I calculated band gap, ionisation energy and electron affinity for 18 films that contain germanium with r2SCAN, using VASP 6.6.1. The results are collected in the table below. For the structures, I used those obtained earlier by relaxation with PBEsol.

| crystal | crystal structure | film | band gap (eV) | ionisation energy (eV) | electron affinity (eV) |
|---|---|---|---|---|---|
| GeO2(100) | rutile | 11.1 Å | 2.7 | 8.848 | 6.1 |
| SiGeN2O(010) | Cm | 4.5 Å | 1.2 | 6.542 | 5.4 |
| Zn2GeSn2O8(100) | C2/m | 15.6 Å | 2.2 | 7.559 | 5.3 |
| Ge3Sn2O10(001) | – | 7 Å, Sn at the surface | 0.6 | 5.881 | 5.3 |
| TiGeO4(001) | P-42_1m | 5.9 Å | 3.3 | 8.307 | 5.0 |
| Cu2GeSe3(010) | Cc | 17.6 Å | 0.2 | 4.993 | 4.8 |
| Ge2SiN4(010) | P2_1/m | 7.6 Å | 1.4 | 6.116 | 4.7 |
| Ge2SnTe2Se(010) | Cm | 10.4 Å | 0.5 | 4.647 | 4.1 |
| Sc2GeS4(100) | I-4m2 | 7.8 Å | 0.8 | 4.722 | 3.9 |
| Ge4SnTe4S(11-20) | R3m | 4.2 Å | 0.8 | 4.712 | 3.9 |
| MgGeN2(11-20) | P3m1 | 9.6 Å | 1.1 | 5.014 | 3.9 |
| Si3GeSn2(010) | Imm2 | 8.3 Å, H-capped | 0.9 | 4.546 | 3.7 |
| SiGeSn(100) | Imm2 | 8.2 Å, H-capped | 1.2 | 4.625 | 3.5 |
| Ge2Sn(11-20) | P-3m1 | 6.3 Å, H-capped | 1.3 | 4.782 | 3.5 |
| Hg5Ge3Pb2S5(11-20) | – | 9 Å, Pb at the surface | 0.8 | 4.212 | 3.4 |
| Ge3Sn(010) | P2_1/m | 6.2 Å, H-capped | 2.0 | 5.140 | 3.2 |
| SiGe4Sn(11-20) | P3m1 | 4.1 Å, H-capped | 2.1 | 5.102 | 3.0 |
| K3AuGe4(100) | Pmmn | 16.4 Å | 0.4 | 3.064 | 2.7 |

I find the largest electron affinity for GeO2(100) (6.1 eV) and the smallest for K3AuGe4(100) (2.7 eV). In most cases I see a higher ionisation energy go along with a larger electron affinity. This does not hold for Ge2SnTe2Se(010) and Ge3Sn(010). Although Ge2SnTe2Se(010) has the larger electron affinity (4.1 eV against 3.2 eV), its ionisation energy of 4.647 eV is lower than that of Ge3Sn(010), 5.140 eV. Likewise, Ge4SnTe4S(11-20) does not follow the tendency when compared with SiGe4Sn(11-20). With 3.9 eV it has the larger electron affinity (against 3.0 eV for SiGe4Sn(11-20)), while its ionisation energy is lower than that of SiGe4Sn(11-20), at 4.712 eV versus 5.102 eV.